Table of volume per atom, formation energy and density: crystals that contain molybdenum

Using Quantum ESPRESSO 7.5, the volume per atom, formation energy and density of 9 crystals that contain molybdenum were calculated with PBE. The results are set out in the table below.

| crystal | volume per atom (Å³) | formation energy (eV/atom) | density (g/cm³) |
|---|---|---|---|
| Ta2W2Mo (I4mm) | 16.748 | -0.13 | 16.37 |
| Ru11Mo (R32) | 13.905 | -0.01 | 12.02 |
| MnMo (Cmmm) | 13.771 | 0.12 | 9.10 |
| NbMo2CN2 (P3m1) | 10.524 | -0.51 | 8.54 |
| NbCr2MoN2 (P4mm) | 10.953 | -0.52 | 8.11 |
| AlMoN2 (P-3m1) | 9.336 | -0.68 | 6.71 |
| IrMoO5 (Amm2) | 13.253 | -1.27 | 6.59 |
| Al2Mo (I4_1/amd) | 15.232 | -0.15 | 5.45 |
| Sr2WMoO8 (I-4) | 15.108 | -2.62 | 5.34 |

There is a tendency for density and formation energy to go together: a higher density generally comes with a higher formation energy. Compare Ta2W2Mo with MnMo. The density of Ta2W2Mo is 16.37 g/cm³, that of MnMo 9.10 g/cm³, and yet the formation energy of Ta2W2Mo (-0.13 eV/atom) is lower than that of MnMo (0.12 eV/atom).

Another counter-example is provided by NbCr2MoN2 and Al2Mo. Of the two, NbCr2MoN2 has the higher density (8.11 g/cm³ against 5.45 g/cm³), but its formation energy (-0.52 eV/atom) is lower than that of Al2Mo (-0.15 eV/atom). The highest density in the table belongs to Ta2W2Mo, at 16.37 g/cm³, and the lowest to Sr2WMoO8, at 5.34 g/cm³.